# Calculated minimum direct gap and minimum optical phonon frequency of crystals that contain titanium

The following table summarises calculated minimum direct gap and minimum optical phonon frequency for 6 crystals that contain titanium, obtained with r2SCAN in the unnamed plane-wave code.

```
crystal    structure  minimum direct gap (eV)  min. optical phonon at Γ (cm⁻¹)
TiSiC2        P6_3mc                    1.207                            106.4
Ba2HfTiO6      Fm-3m                    2.899                            123.1
Zr2TiGeO8        I-4                    3.945                            153.9
ZrTiZn2O6         R3                    3.632                            106.6
SrCaTi2O6      I-42m                    2.602                            -92.0
TiSnO4        I4_1md                    2.196                             79.1
```

In these crystals, a higher minimum optical phonon frequency generally goes along with a larger minimum direct gap. A counterexample is provided by TiSiC2, whose minimum optical phonon frequency of 106.4 cm⁻¹ is higher than the -92.0 cm⁻¹ of SrCaTi2O6, while its minimum direct gap of 1.207 eV is smaller than that of SrCaTi2O6, which is 2.602 eV.

Negative entries in the phonon frequencies listed here should be read as imaginary frequencies, and their presence means that the structure is not stable in the form considered.